Computed formation energy, mean nearest-neighbour distance and band gap for a set of crystals of space group I-42d

Listed below are formation energy, mean nearest-neighbour distance and band gap for 11 crystals of space group I-42d. None of the values is measured, since all come from rMS-RPBEl calculations in VASP.

| crystal | formation energy (eV/atom) | mean nearest-neighbour distance (Å) | band gap (eV) |
|---|---|---|---|
| LiBS2 | -0.7797 | 2.071 | 3.0 |
| AlAgS2 | -0.7015 | 2.352 | 2.3 |
| AlAgSe2 | -0.5713 | 2.483 | 1.5 |
| AgBS2 | -0.1592 | 2.108 | 2.3 |
| CdSiAs2 | -0.1188 | 2.452 | 0.9 |
| InSn3 | 0.0097 | 3.032 | 0.0 |
| Sn3Sb | 0.0102 | 3.054 | 0.0 |
| Sn3Bi | 0.0218 | 3.074 | 0.0 |
| GeSn3 | 0.0667 | 2.894 | 0.0 |
| SiSnAs2 | 0.1207 | 2.511 | 0.0 |
| SiSn3 | 0.1938 | 2.834 | 0.0 |

The data show a tendency for the mean nearest-neighbour distance and the band gap to move in opposite directions. A crystal with a larger mean nearest-neighbour distance mostly has a smaller band gap. A counterexample is found in AlAgSe2 and CdSiAs2. With 2.483 Å against 2.452 Å, AlAgSe2 has the larger mean nearest-neighbour distance. With 1.5 eV against 0.9 eV, its band gap is still larger than that of CdSiAs2.